Consider the 8 films with (0001) faces in the table below, whose band gap and ionisation energy have been obtained from HSEsol calculations run in VASP 6.6.1. The calculations were done on structures relaxed beforehand with a separate method, r2SCAN.

| crystal | crystal structure | film | band gap (eV) | ionisation energy (eV) |
|---|---|---|---|---|
| Na3Bi(0001) | P6_3/mmc | 14.4 Å | 0.5 | 3.17 |
| Te(0001) | P3_121 | 6.0 Å | 0.5 | 6.10 |
| Ge(0001) | P6_3/mmc | 20.0 Å, H-capped | 0.8 | 4.59 |
| Sn3N4(0001) | P6_3/m | 8.6 Å | 1.0 | 6.49 |
| C(0001) | P6_3/mmc | 16.5 Å, H-capped | 3.1 | 3.92 |
| ScInO3(0001) | R-3 | 9.6 Å | 4.4 | 7.39 |
| GeO2(0001) | P3_221 | 11.4 Å | 5.5 | 9.72 |
| Y2O3(0001) | P-3m1 | 11.6 Å | 5.6 | 7.45 |

If we order the crystals by band gap, the ionisation energy mostly increases along the list, so a larger band gap tends to come with a higher ionisation energy. One exception is C(0001) compared with Te(0001). Its band gap of 3.1 eV exceeds the 0.5 eV of Te(0001), while its ionisation energy of 3.92 eV is lower than the 6.10 eV of Te(0001).